Below are 6 films with (111) faces with their mean nearest-neighbour distance and electron affinity. The values come from PBEsol calculations in the unnamed code.

| crystal | crystal structure | film | mean nearest-neighbour distance (Å) | electron affinity (eV) |
|---|---|---|---|---|
| Mg2C(111) | antifluorite | 18.8 Å | 2.347 | 2.16 |
| Cs2TeCl6(111) | Fm-3m | 18.1 Å | 2.787 | 3.43 |
| Cu2O(111) | Pn-3m | 7.3 Å | 1.826 | 4.26 |
| MoO2(111) | fluorite | 8.5 Å | 2.096 | 4.52 |
| Ag2O(111) | Pn-3m | 8.1 Å | 2.045 | 4.56 |
| PtS2(111) | Pa-3 | 10.1 Å | 2.368 | 5.89 |

Of all the entries, Cs2TeCl6(111) has the largest mean nearest-neighbour distance, at 2.787 Å. The smallest is that of Cu2O(111), at 1.826 Å. No clear link between the electron affinity and the mean nearest-neighbour distance can be seen here.